## Table of films that contain silicon with mean nearest-neighbour distance, work function and surface energy

We calculate mean nearest-neighbour distance, work function and surface energy for 10 films that contain silicon with r2SCAN+D3(BJ), running the unnamed code, and list the results below.

| crystal | crystal structure | film | mean nearest-neighbour distance (Å) | work function (eV) | surface energy (J/m²) |
|---|---|---|---|---|---|
| SrSi2(001) | P4_132 | 4.9 Å | 2.607 | 3.33 | 1.0 |
| Zr2SiGe(100) | Pmn2_1 | 11.5 Å | 2.596 | 3.48 | 2.0 |
| SiC(100) | C2/m | 5.0 Å | 1.684 | 4.49 | 2.1 |
| Zr3Si(100) | P4_2/n | 10.9 Å | 2.741 | 3.48 | 2.3 |
| TiSi2(010) | Fddd | 10.2 Å | 2.494 | 4.68 | 2.4 |
| WSi2(0001) | P6_422 | 11.1 Å | 2.490 | 4.20 | 2.5 |
| W2MoSi6(001) | C222 | 13.2 Å | 2.491 | 4.19 | 2.6 |
| MoSi2(11-20) | P6_222 | 3.8 Å | 2.471 | 4.48 | 2.6 |
| VSi2(0001) | P6_422 | 10.6 Å | 2.460 | 4.14 | 2.8 |
| ZrTiSi2(010) | Pmn2_1 | 20.1 Å | 2.507 | 2.51 | 2.9 |

For the work function, TiSi2(010) leads the table with 4.68 eV, and ZrTiSi2(010) comes last with 2.51 eV. The table shows the work function mostly running against the mean nearest-neighbour distance: larger mean nearest-neighbour distance, smaller work function. TiSi2(010) and VSi2(0001) do not fit the tendency. With the larger mean nearest-neighbour distance (2.494 Å against 2.460 Å), TiSi2(010) still has the larger work function (4.68 eV against 4.14 eV). Likewise, the comparison of Zr3Si(100) with ZrTiSi2(010) runs against the tendency. Zr3Si(100) has the larger mean nearest-neighbour distance, 2.741 Å compared with 2.507 Å, but its work function of 3.48 eV is larger than the 2.51 eV we compute for ZrTiSi2(010). We split the table: 3 crystals contain zirconium and average 3.16 eV for the work function, the remaining ones 4.22 eV. A close match in mean nearest-neighbour distance (2.490 Å for WSi2(0001), 2.507 Å for ZrTiSi2(010)) goes with a clear difference in work function (4.20 eV against 2.51 eV).